## Table of lattice parameter c and density for crystals of space group Cmmm that contain nickel

Calculations with revPBE in SIESTA gave lattice parameter c and density for 6 crystals of space group Cmmm that contain nickel, as tabulated below.

| crystal | c (Å) | density (g/cm³) |
|---|---|---|
| LiY2MgNi | 3.717 | 3.74 |
| Co3NiSi8 | 3.821 | 4.84 |
| Y2MgNiAu | 3.693 | 6.75 |
| Zr2InNiAu | 3.416 | 9.44 |
| Ti3NiSi8 | 3.565 | 3.71 |
| FeNiF4 | 3.247 | 4.21 |

The largest lattice parameter c in the table belongs to Co3NiSi8 at 3.821 Å, the smallest to FeNiF4 at 3.247 Å. Knowing density gives no clear indication of lattice parameter c for these crystals. Volumes from revPBE tend to be slightly larger than measured ones. The densities are therefore slightly too low.